## Table of mean nearest-neighbour distance and formation energy for crystals of the CsCl type

The mean nearest-neighbour distance and formation energy given here for 15 crystals of the CsCl type were calculated, with MACE-MPA-0 as the method and MACE as the code.

```
crystal	mean nearest-neighbour distance (Å)	formation energy (eV/atom)
CoNi	2.44	0.15
NiSi	2.44	-0.28
NiCu	2.46	0.09
VRu	2.60	-0.23
CuW	2.61	0.56
MnIr	2.63	-0.21
VPt	2.69	-0.21
IrW	2.72	0.38
PtIr	2.73	0.39
AuIr	2.77	0.64
HfV	2.87	0.18
PtBi	3.05	-0.04
GdGa	3.14	-0.60
ThSi	3.15	-0.43
GaBi	3.21	0.09
```

Compare VRu (mean nearest-neighbour distance 2.60 Å, formation energy -0.23 eV/atom) with CuW (mean nearest-neighbour distance 2.61 Å, formation energy 0.56 eV/atom): close in the first, clearly apart in the second. Sorting by the mean nearest-neighbour distance does not put the formation energy in any recognisable order here.